**Computed maximum atomic spin moment, change in volume per atom and maximum gap near the Fermi level of selected point defects in crystals that contain zinc**

Listed below are the maximum atomic spin moment, change in volume per atom and maximum gap near the Fermi level of 6 point defects in crystals that contain zinc. All values were calculated at the PBEsol level, with VASP used throughout.

\begin{tabular}{lrrrrr}
\hline
crystal & crystal structure & defect & max. spin moment of an atom (μB) & change in volume (\%) & max. gap near the Fermi level (eV) \\
\hline
Mg3Zn2O5 & C2/m & Cu-doped, cell of 30 atoms & 0.58 & -0.2 & 1.54 \\
Mg5ZnO6 & C2/m & 20\% Cu & 0.57 & 0.0 & 1.53 \\
ZnCoO3 & R-3 & Mg-doped, cell of 40 atoms & 0.68 & 0.0 & 0.54 \\
Mg6ZnCdO8 & P4/mmm & As-doped, cell of 32 atoms & 0.26 & 15.8 & 0.93 \\
Mg4ZnO5 & C2/m & 25\% Li & 0.27 & -1.8 & 3.89 \\
MgZnO2 & Pmn2\_1 & Mn-doped, cell of 32 atoms & 4.30 & 0.6 & 0.78 \\
\hline
\end{tabular}

Crystals with a larger change in volume per atom tend to have a smaller maximum gap near the Fermi level. A departure from this tendency is seen for As-doped Mg6ZnCdO8 and Mg-doped ZnCoO3. Although the change in volume per atom of As-doped Mg6ZnCdO8 (15.8 %) is larger than that of Mg-doped ZnCoO3 (0.0 %), its maximum gap near the Fermi level is larger, at 0.93 eV against 0.54 eV. Of all entries, As-doped Mg6ZnCdO8 has the largest change in volume per atom and Mg4ZnO5 with 25% Li the smallest, with 15.8 % and -1.8 % respectively.